### Selenium-doped crystals: gap between filled and empty levels, maximum atomic spin moment and substitution energy

For 6 selenium-doped crystals, the gap between filled and empty levels, maximum atomic spin moment and substitution energy shown below come from calculations with PBE, run in VASP.

```
crystal,crystal structure,defect,gap between filled and empty levels (eV),max. spin moment of an atom (μB),substitution energy (eV)
LaCl3,P6_3/m,"Se-doped, cell of 24 atoms",0.564,0.47,2.841
LiCl,wurtzite,"Se-doped, cell of 36 atoms",0.526,0.49,3.404
AuBr,Fddd,"Se-doped, +2% biaxial strain in the (110) plane, cell of 32 atoms",0.410,0.40,0.858
Si3N4,P6_3/m,"Se-doped, cell of 28 atoms",0.000,0.04,6.734
LiI,NiAs type,"Se-doped, cell of 48 atoms",0.000,0.28,2.004
RbI,CsCl type,"Se-doped, cell of 32 atoms",0.000,0.45,2.445
```

By and large, the larger the maximum atomic spin moment, the larger the gap between filled and empty levels. Not every pair fits. With a maximum atomic spin moment of 0.49 μB, Se-doped LiCl is ahead of Se-doped LaCl3 at 0.47 μB, but its gap between filled and empty levels of 0.526 eV is smaller than the 0.564 eV of Se-doped LaCl3. The defects are taken as neutral, with energies for atoms exchanged with the pure elements.